## Defect formation energy, outward shift of the neighbours and gap between filled and empty levels in point defects in crystals that contain silicon

For 8 point defects in crystals that contain silicon I give here the defect formation energy, outward shift of the neighbours and gap between filled and empty levels. The values come from my own calculations with PBE, run in the unnamed plane-wave code.

| crystal | crystal structure | defect | defect formation energy (eV) | mean outward shift of neighbours (Å) | gap between filled and empty levels (eV) |
|---|---|---|---|---|---|
| Ge2SiN4 | Cc | Ge vacancy (site 1 of 2), cell of 27 atoms | 7.8 | 0.0 | 0.00 |
| SiC | R3m | C vacancy (site 2 of 5), cell of 39 atoms | 4.1 | 0.0 | 0.27 |
| SiGe3 | Cm | Ge vacancy (site 1 of 9), cell of 35 atoms | 2.4 | -0.3 | 0.00 |
| Co3IrSi4 | R3 | Ir vacancy, cell of 31 atoms | 1.5 | -0.1 | 0.00 |
| Si5GeC4 | I-4 | Ge-on-Si antisite (4-fold site), cell of 40 atoms | 1.1 | 0.1 | 0.92 |
| Si2Sn | C2/m | Sn-on-Si antisite (next to 3 Si and 1 Sn), cell of 36 atoms | 0.3 | 0.2 | 0.29 |
| Si3Ge10Sn3 | Imm2 | Si-on-Sn antisite (next to 2 Ge and 2 Si), cell of 32 atoms | 0.1 | -0.2 | 0.00 |
| SiGe | wurtzite | Ge-on-Si antisite, cell of 36 atoms | 0.1 | 0.0 | 0.34 |

A larger outward shift of the neighbours mostly goes with a larger gap between filled and empty levels in this table. The gap between filled and empty levels of the Sn-on-Si antisite in Si2Sn is smaller than that of the Ge-on-Si antisite in Si5GeC4 (0.29 eV against 0.92 eV), even though the Sn-on-Si antisite in Si2Sn has the larger outward shift of the neighbours (0.2 Å against 0.1 Å). All defects here are neutral. Their energies refer to atoms exchanged with the pure elements.